**Computed values of volume per atom, density and Young's modulus for crystals of three elements**

I used the chgnet package with CHGNet 0.3.0 to calculate the volume per atom, density and Young's modulus of 11 crystals of three elements. The table collects the results.

| crystal | structure | volume per atom (Å³) | density (g/cm³) | Young's modulus (GPa) |
|---|---|---|---|---|
| AlFeO3 | R3c | 9.609 | 4.52 | 191 |
| W3MoO12 | Im-3m | 14.375 | 6.06 | 239 |
| WGeO5 | Pmma | 11.388 | 7.01 | 222 |
| Mg3CuO4 | Pm-3m | 9.589 | 4.34 | 171 |
| CoCO3 | R-3c | 9.710 | 4.07 | 15 |
| HfRh3B | Pm-3m | 14.067 | 11.76 | 115 |
| Y2Si2O7 | C2/m | 13.431 | 3.89 | 135 |
| CdCo2O3 | Cm | 13.705 | 5.62 | 52 |
| ScInO3 | R3c | 12.591 | 5.48 | 144 |
| TaSO | Cmmm | 15.411 | 8.22 | 99 |
| Ta3VO10 | P1 | 12.081 | 7.40 | 110 |

There is no clear tendency linking the volume per atom with the Young's modulus among these crystals. The crystals Mg3CuO4 and CoCO3 have nearly the same volume per atom (9.589 Å³ and 9.710 Å³), but their Young's modulus differs clearly: 171 GPa against 15 GPa. The Young's modulus of W3MoO12, 239 GPa, is the highest in the table, and that of CoCO3, 15 GPa, is the lowest.